# Table of formation energy and maximum atomic spin moment for crystals that contain nickel

This table gives formation energy and maximum atomic spin moment for 10 crystals that contain nickel. They were computed in VASP at the PBE level.

| crystal | structure | formation energy (eV/atom) | max. spin moment of an atom (μB) |
|---|---|---|---|
| LaIn6Ni7 | Ibam | -0.230 | 0.00 |
| Y6Al4Ni12Pt | Im-3m | -0.611 | 0.00 |
| Y12InNi6 | Im-3 | -0.372 | 0.00 |
| LaNi4C | P6/mmm | -0.204 | 0.00 |
| LaIn4Ni2 | Pnma | -0.331 | 0.00 |
| Ga9Ni3Si | P6_3/mmc | -0.128 | 0.00 |
| Ni7RhRu8As8 | Fm-3m | 0.019 | 0.34 |
| Fe4Ni2Cu | R-3m | 0.107 | 2.73 |
| Fe2Ni9Pt | P4/mmm | -0.077 | 2.88 |
| MnFeNi6 | P4/mmm | -0.109 | 3.34 |

Fe4Ni2Cu has the highest formation energy, 0.107 eV/atom, while Y6Al4Ni12Pt has the lowest, -0.611 eV/atom. Where the maximum atomic spin moment is larger, the formation energy is mostly higher too. MnFeNi6 departs from this pattern relative to Ni7RhRu8As8. Its maximum atomic spin moment is larger, 3.34 μB against 0.34 μB, while its formation energy is lower, -0.109 eV/atom against 0.019 eV/atom.